With PBEsol in Quantum ESPRESSO 7.5, the lattice parameter c and Debye temperature were calculated for 6 crystals of space group P3_221. The results are listed in the table.

| crystal | c (Å) | elastic Debye temperature (K) |
|---|---|---|
| SiSe2 | 7.1914 | 189 |
| SiS2 | 6.7603 | 323 |
| Te | 5.9434 | 204 |
| SiO2 | 5.4413 | 541 |
| Se | 5.1231 | 216 |
| CO2 | 4.5892 | 1168 |

Crystals with a higher Debye temperature mostly have a smaller lattice parameter c. This is a tendency, not a strict rule. One exception is SiS2 compared with Te: SiS2 has the higher Debye temperature of the two (323 K against 204 K), yet its lattice parameter c is larger (6.7603 Å against 5.9434 Å).